Here we give calculated density of states near the Fermi level, distance to the site's neighbours and change in volume per atom for 15 point defects in crystals that contain aluminium. All values come from r2SCAN runs in VASP 6.6.1.

| crystal | crystal structure | defect | DOS within 0.4 eV of the Fermi level (states/eV per atom) | mean distance to neighbours (Å) | change in volume (%) |
|---|---|---|---|---|---|
| La2Al2I | P6_3/mmc | 12.5% S | 0.410 | 3.20 | −1.6 |
| Nb3Al | Pm-3n | 25% Mg | 1.204 | 2.96 | 1.4 |
| Nb4Al3 | P6/mmm | Sn-doped, cell of 28 atoms | 0.764 | 2.87 | 1.2 |
| V2AlC | P6_3/mmc | Hg-doped, cell of 32 atoms | 0.566 | 2.85 | 1.7 |
| TiAl3 | I4/mmm | 4.17% Hg | 0.392 | 2.82 | 1.1 |
| Al7Pt3WMo | P312 | 16.7% Ga | 0.439 | 2.79 | 0.3 |
| TiAl6W | C2/m | Ga-doped, cell of 24 atoms | 0.237 | 2.78 | 0.0 |
| Al4Ni3Pt | R3 | 25% Ga | 0.252 | 2.69 | 0.4 |
| Hf2Ti2AlN3 | P6_3/mmc | 16.7% As | 0.343 | 2.69 | 7.4 |
| Al2CoRu | R-3m | 25% Sn | 0.237 | 2.62 | 7.2 |
| Al2Cu | I4/mcm | 12.5% V | 0.388 | 2.57 | 1.6 |
| ZrAlMoN3 | I4mm | 16.7% S | 0.342 | 2.32 | 8.6 |
| Mo2AlN | P6_3/mmc | 12.5% P | 0.655 | 2.31 | 2.6 |
| TiTa7Al2C6 | P3m1 | 5.56% N | 0.287 | 2.21 | −0.1 |
| AlGaAsN | P3m1 | 12.5% C | 0.091 | 1.94 | −0.7 |

Within this set, change in volume per atom and density of states near the Fermi level appear unrelated. For the 4 crystals that contain nitrogen, the mean change in volume per atom is 4.5 %, compared with 1.2 % for all other entries.